The table lists the surface energy, minimum direct gap and ionisation energy of 10 films that contain selenium, calculated with PBEsol in VASP 6.6.1.

```json
[
  {"crystal": "MgSe(110)", "crystal structure": "zinc blende", "film": "8.4 Å", "surface energy (J/m²)": 0.50, "minimum direct gap (eV)": 2.79, "ionisation energy (eV)": 6.32},
  {"crystal": "GePb4Te4Se(11-20)", "crystal structure": "R3m", "film": "4.4 Å", "surface energy (J/m²)": 0.25, "minimum direct gap (eV)": 0.97, "ionisation energy (eV)": 4.70},
  {"crystal": "Hg2TeSe(11-20)", "crystal structure": "R3m", "film": "11.2 Å", "surface energy (J/m²)": 0.17, "minimum direct gap (eV)": 0.30, "ionisation energy (eV)": 5.02},
  {"crystal": "Cd3Te2Se(100)", "crystal structure": "I-4m2", "film": "6.8 Å", "surface energy (J/m²)": 0.31, "minimum direct gap (eV)": 1.34, "ionisation energy (eV)": 5.29},
  {"crystal": "Zn2SeS(10-10)", "crystal structure": "P6_3mc", "film": "6.7 Å", "surface energy (J/m²)": 0.48, "minimum direct gap (eV)": 1.74, "ionisation energy (eV)": 5.58},
  {"crystal": "Tl3AsSe3(11-20)", "crystal structure": "R3m", "film": "4.9 Å", "surface energy (J/m²)": 0.24, "minimum direct gap (eV)": 1.66, "ionisation energy (eV)": 4.53},
  {"crystal": "Pb2SeS(10-10)", "crystal structure": "R-3m", "film": "4.9 Å", "surface energy (J/m²)": 0.33, "minimum direct gap (eV)": 1.17, "ionisation energy (eV)": 4.75},
  {"crystal": "ZnCdSe2(11-20)", "crystal structure": "P3m1", "film": "6.2 Å", "surface energy (J/m²)": 0.32, "minimum direct gap (eV)": 1.94, "ionisation energy (eV)": 5.86},
  {"crystal": "Hg5Te2Se2S(11-20)", "crystal structure": "R3m", "film": "6.6 Å", "surface energy (J/m²)": 0.19, "minimum direct gap (eV)": 0.72, "ionisation energy (eV)": 5.16},
  {"crystal": "Pb5SeS4(11-20)", "crystal structure": "R-3m", "film": "4.2 Å", "surface energy (J/m²)": 0.26, "minimum direct gap (eV)": 1.69, "ionisation energy (eV)": 4.82}
]
```

Of all entries, MgSe(110) has the highest surface energy, at 0.50 J/m², and Hg2TeSe(11-20) the lowest surface energy, at 0.17 J/m². As a rule, the minimum direct gap is larger where the surface energy is higher. The tendency does not hold for Pb2SeS(10-10) and Pb5SeS4(11-20). Although Pb2SeS(10-10) has a higher surface energy (0.33 J/m² against 0.26 J/m²), its minimum direct gap is smaller than that of Pb5SeS4(11-20) (1.17 eV against 1.69 eV).